# Computed values of formation energy, density, volume per atom and minimum direct gap for crystals that contain lanthanum

For 8 crystals that contain lanthanum, the table gives the formation energy, density, volume per atom and minimum direct gap as calculated with PBE in VASP.

| crystal | formation energy (eV/atom) | density (g/cm³) | volume per atom (Å³) | minimum direct gap (eV) |
|---|---|---|---|---|
| La2CdSe4 (I-42d) | −1.54 | 6.227 | 26.9 | 1.084 |
| La2GePbO6 (I4/m) | −2.28 | 7.416 | 14.6 | 2.036 |
| LaNbO4 (P-4m2) | −2.83 | 6.380 | 12.8 | 2.093 |
| LaLu2YO6 (P4/mmm) | −3.07 | 7.544 | 14.8 | 2.065 |
| KLaHf2O6 (Fm-3m) | −3.22 | 7.449 | 14.1 | 2.651 |
| RbLaHf2O6 (P4/mmm) | −3.28 | 7.932 | 14.2 | 3.617 |
| LaScO3 (P2/m) | −3.36 | 5.358 | 14.4 | 3.111 |
| LaF3 (Fm-3m) | −3.99 | 6.461 | 12.6 | 4.986 |

A higher formation energy is, for the most part, accompanied by a smaller minimum direct gap. Compare LaNbO4 and LaLu2YO6: the first has the higher formation energy, −2.83 eV/atom against −3.07 eV/atom, but its minimum direct gap is larger, 2.093 eV against 2.065 eV. No crystal here exceeds La2CdSe4 in formation energy, and none falls below LaF3. As a rule, PBE overestimates volumes slightly, which makes the calculated densities slightly too low.